## Crystals of three elements: effective electron mass and band gap

The table lists effective electron mass and band gap for 17 crystals of three elements, calculated at the PBE level with GPAW 26.7.0. Before these calculations, each structure was relaxed with PBEsol.

```
crystal,structure,electron mass (mₑ),band gap (eV)
LiPF6,R-3,0.84,7.74
SiCO4,P1,1.52,6.90
LiBO2,P2_1/c,0.63,5.71
K2SnF6,P-3,0.71,5.42
Zr2HfO6,C2,0.73,4.62
Zr3HfO8,P-4m2,0.84,4.15
SiGeO4,I-4m2,0.39,3.44
Hf2In2O7,C2/m,0.47,2.74
ZnSiS3,Cc,0.63,2.58
SiSnS4,I-4,0.44,2.20
AlIn3O6,R3,0.21,1.82
CaZnSe2,P3m1,0.15,1.39
NaAgCl2,P4/mmm,0.31,1.31
ZnCd6S7,Cm,0.13,1.24
ZrSnSe4,I-4,0.68,0.80
Ag5Br2Cl3,Immm,0.23,0.76
SrIn2P2,P6_3/mmc,0.07,0.39
```

Effective electron mass and band gap tend to increase together across the table. Counter to this, the band gap of ZrSnSe4 (0.80 eV) is smaller than that of SiGeO4 (3.44 eV), although ZrSnSe4 has the larger effective electron mass (0.68 mₑ against 0.39 mₑ). Among these crystals, SiCO4 shows the largest effective electron mass and SrIn2P2 the smallest, with 1.52 mₑ and 0.07 mₑ. A mean effective electron mass of 0.25 mₑ holds for the 3 crystals that contain indium, compared with 0.59 mₑ for the others.